This section collects density, formation energy and volume per atom for 8 crystals of space group P3m1. The values are results of PET-MAD-S 1.6 calculations carried out with UPET. Only the mean atomic mass is not a calculated quantity here. It is fixed by the formula.

| crystal | density (g/cm³) | mean atomic mass (u) | formation energy (eV/atom) | volume per atom (Å³) |
|---|---|---|---|---|
| Ge7SnC4 | 5.886 | 56.3 | 0.5882 | 15.87 |
| MgCdSe2 | 4.440 | 73.7 | -1.1174 | 27.55 |
| Zn2Hg3PbS6 | 6.272 | 94.3 | -0.4852 | 24.98 |
| TaMo2CN2 | 10.891 | 68.8 | -0.5886 | 10.49 |
| GaIn2BN4 | 6.271 | 45.8 | -0.0818 | 12.12 |
| Y2ScAlGa4N8 | 5.023 | 40.0 | -1.0591 | 13.24 |
| HfTaCN | 14.100 | 96.4 | -1.2417 | 11.35 |
| Al3As2N | 3.687 | 40.8 | -0.5422 | 18.37 |

At the upper end of the density column stands HfTaCN with 14.100 g/cm³. At the lower end stands Al3As2N with 3.687 g/cm³. When the crystals are compared pairwise, the one with the higher density mostly has the smaller volume per atom. Not every pair follows the rule. For Zn2Hg3PbS6 the density is 6.272 g/cm³ and for Y2ScAlGa4N8 it is 5.023 g/cm³, yet the volume per atom of Zn2Hg3PbS6 (24.98 Å³) is larger than that of Y2ScAlGa4N8 (13.24 Å³). The higher density of Zn2Hg3PbS6 comes entirely from its heavier atoms. Its mean atomic mass is 94.3 u, whereas that of Y2ScAlGa4N8 is 40.0 u, and this more than offsets the larger volume per atom of Zn2Hg3PbS6, because density is mean atomic mass divided by volume per atom. Averaged over the 3 crystals that contain carbon, the density is 10.292 g/cm³. For the remaining crystals the average is 5.139 g/cm³. A similar density does not imply a similar volume per atom here. For Zn2Hg3PbS6 the density is 6.272 g/cm³ and the volume per atom 24.98 Å³, for GaIn2BN4 the density is 6.271 g/cm³ and the volume per atom 12.12 Å³.